# Ionisation energy, band gap and electron affinity of films that contain zinc: calculated values

Below, 8 films that contain zinc are listed together with their ionisation energy, band gap and electron affinity, which were obtained from PW91 calculations in SIESTA. All calculations were performed on structures previously relaxed with PBE.

| crystal | crystal structure | film | ionisation energy (eV) | band gap (eV) | electron affinity (eV) |
|---|---|---|---|---|---|
| ZnP2O6(001) | C2/c | 9.5 Å | 7.126 | 2.476 | 4.7 |
| ZnWO4(001) | P2/c | 10.0 Å | 7.562 | 3.178 | 4.4 |
| ZnSiN2(11-20) | R3m | 7.7 Å | 5.422 | 1.264 | 4.2 |
| CaZn2As2(10-11) | P-3m1 | 12.9 Å | 4.668 | 0.934 | 3.7 |
| ZnBeO2(11-20) | P3m1 | 4.5 Å | 6.137 | 2.782 | 3.4 |
| MgZn2SeS2(11-20) | P3m1 | 5.9 Å | 5.905 | 2.742 | 3.2 |
| Zn5SeS4(11-20) | R3m | 3.9 Å | 6.217 | 3.179 | 3.0 |
| Mg5ZnO6(100) | C2/m | 13.6 Å | 4.189 | 1.778 | 2.4 |

The lowest ionisation energy was calculated for Mg5ZnO6(100) and the highest for ZnWO4(001), with values of 4.189 eV and 7.562 eV respectively. Where the ionisation energy is higher, the band gap is mostly larger too. Against the trend, a higher ionisation energy is found for ZnP2O6(001) than for ZnBeO2(11-20) (7.126 eV and 6.137 eV), whereas the band gap of ZnP2O6(001) is smaller: 2.476 eV, compared with 2.782 eV.